# Table of shortest interatomic distance, c/a ratio and band gap for crystals that contain oxygen

The table below lists 9 crystals that contain oxygen with their shortest interatomic distance, c/a ratio and band gap, all calculated with r2SCAN in the unnamed plane-wave code.

| crystal | structure | shortest distance (Å) | c/a | band gap (eV) |
|---|---|---|---|---|
| RuO2 | rutile | 1.934 | 0.69 | 0.0 |
| KScMo2O8 | P-3m1 | 1.721 | 1.24 | 4.1 |
| Sr2ZnMoO6 | I4/m | 1.912 | 1.44 | 2.5 |
| ZnO | wurtzite | 1.970 | 1.61 | 1.2 |
| LiNbO3 | R3c | 1.878 | 2.70 | 4.0 |
| Al2O3 | corundum | 1.856 | 2.73 | 7.1 |
| V2O3 | corundum | 1.969 | 2.82 | 0.0 |
| CoPdO2 | R-3m | 1.893 | 6.28 | 0.0 |
| InGaZnO4 | R3m | 1.912 | 7.78 | 1.8 |

ZnO has the largest shortest interatomic distance of the table, 1.970 Å. At the other end is KScMo2O8, with 1.721 Å. Crystals with a larger shortest interatomic distance mostly have a smaller band gap, although this is a tendency rather than a strict rule. Compare ZnO with RuO2. Although the shortest interatomic distance of ZnO (1.970 Å) is larger than that of RuO2 (1.934 Å), the band gap of ZnO (1.2 eV) is larger than that of RuO2 (0.0 eV).